Crystals that contain tantalum: density of states near the Fermi level, formation energy and volume per atom

What follows is a table of density of states near the Fermi level, formation energy and volume per atom for 9 crystals that contain tantalum, computed with PBE+rVV10L in VASP 6.6.1. I should add that the mean atomic mass was not calculated in the runs. You get it from the formula alone.

```
crystal    structure  DOS within 0.2 eV of the Fermi level (states/eV per atom)  formation energy (eV/atom)  volume per atom (Å³)  mean atomic mass (u)
TaNbN2          Pmm2                                                      0.057                       -1.22                10.970                  75.5
TaWMoP3          P-6                                                      0.332                       -0.70                14.935                  92.3
TaReMoP3         P-6                                                      0.363                       -0.63                14.748                  92.7
Ta2Al3Ru3       Pmmm                                                      0.470                       -0.42                15.087                  93.3
Ta2Co3Ru3       Pmmm                                                      1.067                       -0.20                13.331                 105.2
Ta2Re3          R-3m                                                      0.640                       -0.18                16.044                 184.1
Ta2W3           R-3m                                                      0.417                       -0.11                16.756                 182.7
TaW2Mo        P4/mmm                                                      0.382                       -0.08                16.386                 161.1
TaCoNiRu       F-43m                                                      1.056                       -0.03                13.513                  99.9
```

The density of states near the Fermi level and the formation energy mostly move together in this table, with a higher density of states near the Fermi level usually meaning a higher formation energy. An example that does not fit is Ta2Co3Ru3, whose density of states near the Fermi level of 1.067 states/eV per atom is higher than the 0.382 states/eV per atom of TaW2Mo, while its formation energy, at -0.20 eV/atom, is lower than the -0.08 eV/atom of TaW2Mo.